Sheets that contain selenium: computed energy above the bulk and effective hole mass

Here are 11 sheets that contain selenium. For each one we give the energy above the bulk and effective hole mass, calculated with r2SCAN+D3(BJ) in VASP 6.6.1.

| crystal | form | energy above the bulk (J/m²) | hole mass (mₑ) |
|---|---|---|---|
| GaInSe2 | 3 layers | 0.264 | 3.4 |
| Mo3TeSeS4 | 2 layers | 0.461 | 1.5 |
| WMo2Se3S3 | 2 layers | 0.451 | 1.2 |
| W4Se7S | 2 layers | 0.464 | 1.2 |
| BiSb3Te2Se4 | 2 layers | 0.328 | 0.9 |
| AlSe | 4 layers | 0.242 | 0.8 |
| W2TeSe3 | single layer | 0.443 | 0.4 |
| Sn3Se2S4 | single layer | 0.282 | 0.4 |
| Sn4Se7S | single layer | 0.297 | 0.4 |
| ZrSeS | 3 layers | 0.358 | 0.2 |
| Hf2Se3S | 2 layers | 0.341 | 0.2 |

There is no clear link between the effective hole mass and the energy above the bulk here.